None of the numbers below were measured. The effective electron mass and band gap of these 11 crystals of space group Cm that contain oxygen were calculated with LAK in VASP. The crystal structures were relaxed beforehand with PBE, a different method from the one used for these values. The mean atomic mass is not a calculated result. It follows directly from each crystal's formula.

| crystal | electron mass (mₑ) | band gap (eV) | mean atomic mass (u) |
|---|---|---|---|
| SrCaSnPbO6 | 0.41 | 1.45 | 54.96 |
| HfIn2SiO7 | 0.41 | 3.30 | 49.84 |
| VMn2BiO7 | 1.08 | 1.00 | 43.80 |
| LuAlGa2O6 | 0.34 | 3.48 | 43.74 |
| Ga3InO6 | 0.23 | 2.20 | 42.00 |
| MgZn6CdO8 | 0.21 | 1.41 | 41.06 |
| AlInO3 | 0.30 | 2.70 | 37.96 |
| ScAlGaInO6 | 0.36 | 3.64 | 35.25 |
| Mg3Zn2CdO6 | 0.30 | 1.98 | 34.34 |
| Al2GaInO6 | 0.32 | 3.36 | 33.45 |
| Sc2AlInO6 | 0.43 | 3.97 | 32.77 |

No crystal in the table exceeds the effective electron mass of VMn2BiO7, at 1.08 mₑ, and none falls below that of MgZn6CdO8, at 0.21 mₑ. Knowing the effective electron mass of a crystal here tells you little about its mean atomic mass.